Values of work function, density of states near the Fermi level and maximum atomic spin moment for 10 films that contain germanium are given below. They were calculated with CP2K at the LDA level. The crystal structures were relaxed beforehand with PBEsol.

```
crystal,crystal structure,film,work function (eV),DOS within 0.2 eV of the Fermi level (states/eV per atom),max. spin moment of an atom (μB)
Fe5Si2Ge3(10-10),–,"7 Å, Si at the surface",4.780,0.73,2.42
FeGe(001),P2_13,4.6 Å,4.592,0.86,2.29
MnCoGe(11-20),P6_3/mmc,4.0 Å,4.475,0.88,3.20
MnNi2Ge(110),Heusler,4.0 Å,4.186,0.66,4.18
MgMnGe(100),–,"8 Å, Mg at the surface",4.264,0.75,3.23
MnGe(001),P2_13,7.0 Å,4.190,0.73,3.34
MnFeGe2(100),P2_1,4.6 Å,4.700,0.72,3.03
MgMn2ZnGe2(100),–,"8 Å, Zn at the surface",4.296,0.66,3.55
MgMn2InGe2(100),–,"8 Å, In at the surface",4.640,0.59,3.34
CaMn2Ge2(100),I4/mmm,7.9 Å,3.885,0.68,3.30
```

A higher density of states near the Fermi level tends to go with a smaller maximum atomic spin moment. This is a tendency, not a strict rule. Compare MnCoGe(11-20) with Fe5Si2Ge3(10-10). The density of states near the Fermi level is 0.88 states/eV per atom for MnCoGe(11-20) and 0.73 states/eV per atom for Fe5Si2Ge3(10-10). The maximum atomic spin moment is 3.20 μB for MnCoGe(11-20) and 2.42 μB for Fe5Si2Ge3(10-10), so MnCoGe(11-20) has the larger maximum atomic spin moment despite its higher density of states near the Fermi level. MnNi2Ge(110) and FeGe(001) mark the two ends of the maximum atomic spin moment range. The value is 4.18 μB for MnNi2Ge(110) and 2.29 μB for FeGe(001). The 3 crystals that contain iron have a mean maximum atomic spin moment of 2.58 μB. The others have a mean of 3.45 μB.